The table below gives the net spin moments per atom of 17 crystals that contain manganese, calculated with WC in FLEUR MaX-R8.1. The calculations used crystal structures that had previously been relaxed with PBEsol. The mean atomic mass is simply derived from the formula and is not a calculated result.

```
crystal       structure  net moment per atom (μB)  mean atomic mass (u)
Mn2Cu2AsP          P4mm                     0.004                 57.14
MnCoRuSi          F-43m                     1.000                 60.76
MnFePd6          P4/mmm                     1.084                 93.66
MnCo2Pd5           Cmmm                     1.134                 88.11
Mn3Ga        Cu3Au type                     1.055                 58.63
MnTe               R-3m                     0.000                 91.27
Rb2MnTe2           Ibam                     1.000                 96.21
MnCo2Si         Heusler                     1.250                 50.22
MnPtGe         P6_3/mmc                     1.133                107.55
Mn3AlNi4          Im-3m                     1.591                 53.32
Mn3CoNiPt          P4mm                     2.224                 79.59
MnZn          CsCl type                     1.386                 60.16
SrMn2As2          P-3m1                     0.936                 69.47
Li4Mn3NiO8         R-3m                     0.441                 23.70
MnCu2Sn            Cmcm                     0.812                 75.19
MnFe2Ni5Pd4        Pmm2                     1.173                 73.81
MnFe3Co2          P-3m1                     2.061                 56.72
```

As far as this table shows, the mean atomic mass gives no clear indication of the net spin moment per atom. Of the crystals in the table, 5 contain cobalt. Their mean net spin moment per atom is 1.534 μB, while that of the others is 0.885 μB. For Mn2Cu2AsP and MnFe3Co2, the mean atomic mass hardly differs (57.14 u against 56.72 u), while the net spin moment per atom differs clearly (0.004 μB against 2.061 μB). Of the crystals in the table, Mn3CoNiPt has the largest net spin moment per atom, at 2.224 μB, and MnTe has the smallest net spin moment per atom, at 0.000 μB.